Here you find 12 oxygen vacancies in crystals that contain oxygen with their defect formation energy and maximum gap near the Fermi level, each calculated with PBEsol in VASP.

| crystal | crystal structure | defect | defect formation energy (eV) | max. gap near the Fermi level (eV) |
|---|---|---|---|---|
| LaTaO4 | Cmc2_1 | O vacancy (site 2 of 4), cell of 23 atoms | 6.468 | 2.7 |
| ScGa2InO6 | P-3m1 | O vacancy (next to 1 Ga and 3 In), cell of 29 atoms | 4.382 | 1.1 |
| SiCO4 | P2 | O vacancy (site 3 of 6), cell of 35 atoms | 4.963 | 3.7 |
| AlIn2Cu3O6 | C2/m | O vacancy (next to 2 Al, 1 Cu and 1 In), cell of 35 atoms | 4.110 | 1.2 |
| MgZn2O3 | P3m1 | O vacancy (site 1 of 6), cell of 35 atoms | 5.417 | 0.8 |
| MgH4C4O4 | C2 | O vacancy (site 1 of 2), cell of 25 atoms | 4.961 | 2.4 |
| MgAlInO4 | Imma | O vacancy (next to 2 Al, 1 In and 1 Mg), cell of 27 atoms | 5.144 | 2.0 |
| GeO2 | Pbcn | O vacancy, cell of 23 atoms | 1.806 | 1.5 |
| CaCO3 | R-3c | O vacancy, cell of 29 atoms | 4.959 | 3.2 |
| AlGaO3 | Cm | O vacancy (next to 1 Al and 3 Ga), cell of 29 atoms | 4.999 | 2.7 |
| Mg3ZnO4 | Pmm2 | O vacancy (site 1 of 4), +0.75% biaxial strain in the (010) plane, cell of 31 atoms | 5.353 | 1.7 |
| MgZnAl4O8 | F-43m | O vacancy (next to 3 Al and 1 Zn), cell of 27 atoms | 5.860 | 2.6 |

The defect formation energy ranges from 1.806 eV for the O vacancy in GeO2 up to 6.468 eV for the O vacancy in LaTaO4. This set of crystals shows no clear link between defect formation energy and maximum gap near the Fermi level. With defect formation energies of 4.963 eV and 4.961 eV, the O vacancy in SiCO4 and the O vacancy in MgH4C4O4 are close in defect formation energy, yet their maximum gaps near the Fermi level (3.7 eV against 2.4 eV) are clearly apart.